## Calculated minimum optical phonon frequency, bulk modulus and shear modulus of crystals of space group P2_1/m

Here we list 16 crystals of space group P2_1/m together with their minimum optical phonon frequency, bulk modulus and shear modulus. The values are results of PET-MAD-S 1.6 calculations that we run in UPET.

```
crystal   min. optical phonon at Γ (cm⁻¹)  bulk modulus (GPa)  shear modulus (GPa)
Cs2HfS3                             37.04               33.04                   11
CdSb2                               47.37               37.79                   19
In2CuSn                             36.05               49.77                   12
CdAg2Sn                             41.26               70.47                   16
Al2CuAu                             60.47              100.98                   41
WMoO6                             −190.18              114.47                   76
Ti2SiGe                             85.93              130.23                   80
ZrHfSi2                            112.72              134.74                   90
NbMoAs2                            110.21              141.73                   72
Ti3PtSi4                            45.05              144.61                   59
VMoGe4                              94.33              150.58                  111
HfVSi2                             131.28              159.84                  103
Ge2SnN4                             78.77              161.11                   59
ZrTaSi2                            110.46              165.93                  103
HfTaSi2                            113.66              172.17                  108
ReMoO6                             −45.59              176.91                   86
```

As a rule, where the shear modulus is higher, the bulk modulus is higher too. Compare ZrHfSi2 with Ge2SnN4: ZrHfSi2 has the higher shear modulus, 90 GPa against 59 GPa, while its bulk modulus of 134.74 GPa is lower than the 161.11 GPa of Ge2SnN4. The tendency also fails for VMoGe4 and ReMoO6. VMoGe4 reaches a higher shear modulus than ReMoO6, 111 GPa against 86 GPa, and still ends up with a lower bulk modulus: 150.58 GPa compared with 176.91 GPa. Of all crystals in the table, VMoGe4 has the highest shear modulus (111 GPa) and Cs2HfS3 the lowest (11 GPa). The 3 crystals that contain tin have a mean shear modulus of 29 GPa, the others one of 74 GPa. Negative frequencies in the table mark imaginary modes. When one appears, the structure is not stable as given.